## Results for crystals that contain silicon: maximum zone-centre phonon frequency without LO shift and mean nearest-neighbour distance

We calculated maximum zone-centre phonon frequency without LO shift and mean nearest-neighbour distance for 11 crystals that contain silicon. The runs used PET-MAD-S 1.6+D3(BJ) in UPET. Results are in the table.

| crystal | structure | max. phonon at Γ, no LO shift (cm⁻¹) | mean nearest-neighbour distance (Å) |
|---|---|---|---|
| Ru4Si3Ge | R3 | 408.4 | 2.39 |
| Si3As4 | P31c | 435.4 | 2.35 |
| OsSi | P2_13 | 469.1 | 2.37 |
| Cs2SiF6 | Fm-3m | 723.6 | 2.02 |
| TiSiC2 | R3m | 799.3 | 1.92 |
| Zr3Si3N8 | R-3m | 911.2 | 1.97 |
| Si4SnC5 | R3m | 944.5 | 1.90 |
| SiPbCS | R3m | 974.0 | 2.03 |
| TiSi4GeN8 | F-43m | 980.2 | 1.88 |
| ZnSiN2 | R3m | 1024.4 | 1.77 |
| SiH | P-3m1 | 2190.9 | 1.49 |

The trend is negative. Crystals whose maximum zone-centre phonon frequency without LO shift is higher usually show a smaller mean nearest-neighbour distance. An exception: SiPbCS has a higher maximum zone-centre phonon frequency without LO shift than TiSiC2 (974.0 cm⁻¹, 799.3 cm⁻¹), but a larger mean nearest-neighbour distance (2.03 Å, 1.92 Å). The mean nearest-neighbour distance ranges from 1.49 Å for SiH to 2.39 Å for Ru4Si3Ge.